Computed maximum atomic spin moment and density of states near the Fermi level of crystals of four elements

For 10 crystals of four elements, we calculated the maximum atomic spin moment and density of states near the Fermi level with RPBE, using SIESTA 5.4.2. The results are given below. The calculations start from structures previously relaxed with PBEsol. The column of mean atomic mass is determined by the formula, not by the calculations.

| crystal | max. spin moment of an atom (μB) | DOS within 0.2 eV of the Fermi level (states/eV per atom) | mean atomic mass (u) |
|---|---|---|---|
| VMnPb2O6 (Pmm2) | 3.31 | 0.204 | 62 |
| Ba2CuWO6 (I4/mmm) | 0.00 | 0.261 | 62 |
| LaCoAuGe2 (I-4m2) | 1.33 | 0.513 | 108 |
| LaFe2BiO6 (R32) | 2.88 | 0.513 | 56 |
| LaCoNiGe2 (I-4m2) | 0.98 | 0.642 | 80 |
| Co3PtSiS2 (R-3m) | 0.76 | 0.697 | 66 |
| Co3PtGeS2 (R-3m) | 0.84 | 0.765 | 73 |
| Sr2NiMoSe6 (Fm-3m) | 1.10 | 0.779 | 80 |
| MnFe3Pd2Pt2 (Pmmm) | 3.32 | 0.947 | 103 |
| Y2AlFe2Sb (Amm2) | 1.93 | 0.982 | 73 |

- The maximum atomic spin moment spans from 0.00 μB for Ba2CuWO6 to 3.32 μB for MnFe3Pd2Pt2.
- In this table, the maximum atomic spin moment and the mean atomic mass vary largely independently of each other.
- VMnPb2O6 and MnFe3Pd2Pt2 have nearly the same maximum atomic spin moment (3.31 μB and 3.32 μB) but clearly different values of the mean atomic mass (62 u and 103 u).